## Calculated elastic constant C44 and volume per atom of crystals that contain molybdenum

For 11 crystals that contain molybdenum, the table reports the elastic constant C44 and volume per atom as calculated with EAM in LAMMPS.

```json
[
  {"crystal": "Ta3Mo (P4/mmm)", "C44 (GPa)": 93, "volume per atom (Å³)": 17.30},
  {"crystal": "Ti3Mo2 (R-3m)", "C44 (GPa)": 55, "volume per atom (Å³)": 16.81},
  {"crystal": "Ta3WMo2 (P4/mmm)", "C44 (GPa)": 105, "volume per atom (Å³)": 16.74},
  {"crystal": "Ta3WMo3 (R3m)", "C44 (GPa)": 94, "volume per atom (Å³)": 16.61},
  {"crystal": "TaMo2 (P4/mmm)", "C44 (GPa)": 104, "volume per atom (Å³)": 16.31},
  {"crystal": "W4Mo3 (I4/mmm)", "C44 (GPa)": 136, "volume per atom (Å³)": 15.89},
  {"crystal": "Ta2CoMo (Heusler)", "C44 (GPa)": 86, "volume per atom (Å³)": 15.82},
  {"crystal": "NiMo3 (Fm-3m)", "C44 (GPa)": 102, "volume per atom (Å³)": 14.87},
  {"crystal": "NiCuMo (P3m1)", "C44 (GPa)": 23, "volume per atom (Å³)": 13.73},
  {"crystal": "CoMo (CsCl type)", "C44 (GPa)": 100, "volume per atom (Å³)": 13.70},
  {"crystal": "Ta2Co9Mo (R3m)", "C44 (GPa)": 53, "volume per atom (Å³)": 12.20}
]
```

Knowing the volume per atom of a crystal here says little about its elastic constant C44. A mean volume per atom of 13.91 Å³ holds for the 3 crystals that contain cobalt, against 16.03 Å³ for the rest.